We compute the lattice parameters a of 6 crystals with the zinc-blende structure that contain hydrogen with PBE, using VASP, and collect the results in the table below. The mean atomic mass column reflects the composition only and is not a result of the calculations.

```
crystal  a (Å)  mean atomic mass (u)
LaH      5.575                    70
InH      5.216                    58
SnH      5.132                    60
ZrH      4.756                    46
GaH      4.688                    35
BeH      3.656                     5
```

- A larger lattice parameter a mostly goes with a higher mean atomic mass in this set.
- Compared with SnH, InH has a larger lattice parameter a (5.216 Å against 5.132 Å), yet a lower mean atomic mass (58 u against 60 u), contrary to the trend.
- The table spans lattice parameter a values between 3.656 Å, for BeH, and 5.575 Å, for LaH.